The following table gives substitution energy, distance to the site's neighbours and change in volume per atom for 10 arsenic-doped crystals. The values were obtained with SevenNet-l3i5+D3(BJ), as implemented in SevenNet.

| crystal | crystal structure | defect | substitution energy (eV) | mean distance to neighbours (Å) | change in volume (%) |
|---|---|---|---|---|---|
| Te | P3_121 | As-doped, cell of 27 atoms | 0.00 | 2.938 | -4.61 |
| Cd2TeSe | P3m1 | As-doped, cell of 36 atoms | 1.04 | 2.570 | -0.91 |
| Al4Se3S | P3m1 | As-doped, cell of 32 atoms | 2.05 | 2.425 | 1.24 |
| WMoSe2S2 | P-6m2 | As-doped, cell of 24 atoms | 0.86 | 2.521 | -0.37 |
| TiSi3O8 | Immm | As-doped, cell of 36 atoms | 9.35 | 2.284 | 18.44 |
| ZnGa2S4 | P-42m | As-doped, cell of 28 atoms | 1.68 | 2.376 | 0.60 |
| Ga3P2N | P3m1 | As-doped, cell of 24 atoms | -0.66 | 2.443 | 4.25 |
| TiSnSe4 | P3m1 | As-doped, cell of 24 atoms | 1.33 | 2.574 | -0.46 |
| MoS2 | P6_3/mmc | As-doped, +0.75% biaxial strain in the (0001) plane, cell of 24 atoms | 1.45 | 2.543 | 0.20 |
| W4Te3Se5 | P3m1 | As-doped, cell of 36 atoms | -0.09 | 2.560 | -0.93 |

Crystals with a larger change in volume per atom mostly have a smaller distance to the site's neighbours. As-doped Ga3P2N does not follow this tendency: its change in volume per atom is larger than that of As-doped ZnGa2S4 (4.25 % compared with 0.60 %), yet its distance to the site's neighbours is larger (2.443 Å compared with 2.376 Å).

All defects are treated as neutral. Their energies are given for atoms exchanged with the pure elements.